# Band gap and formation energy in crystals that contain scandium, computed values

We ran PBE calculations in CP2K for 11 crystals that contain scandium. The table shows the resulting band gap and formation energy. Note the difference: the mean atomic mass is not computed. It is fixed by the formula. PBE tends to give band gaps that are too small compared with measurements.

```
crystal,band gap (eV),formation energy (eV/atom),mean atomic mass (u)
Sc2Si2O7 (C2/m),4.27,-3.1181,23.5
LaScAl2O6 (P-3m1),3.50,-3.0471,33.4
Sc2TiGeO7 (Cmc2_1),3.05,-2.6883,29.3
Sc3AlIn2N6 (C2/m),1.59,-0.9678,39.6
K2LaScTe4 (C2/m),1.06,-1.3813,96.6
YSc2Al2N5 (C2/m),0.62,-1.4650,30.3
YSc3GaN5 (Cm),0.54,-1.4818,36.4
Ba2ScBiO6 (P4/mmm),0.00,-2.3515,62.5
ScTaMo4 (F-43m),0.00,-0.0139,101.6
Li2ScVRh4 (R-3m),0.00,-0.4966,65.2
LaScH4 (R-3m),0.00,-0.5583,31.3
```

Group the crystals by whether they contain oxygen. The 4 that do have a mean band gap of 2.71 eV. Those that do not have a mean of 0.54 eV. Crystals with a larger band gap tend to have a lower formation energy. Take Sc3AlIn2N6 and Ba2ScBiO6. The band gap of Sc3AlIn2N6 is larger (1.59 eV vs. 0.00 eV), but its formation energy is higher (-0.9678 eV/atom vs. -2.3515 eV/atom). This goes against the trend.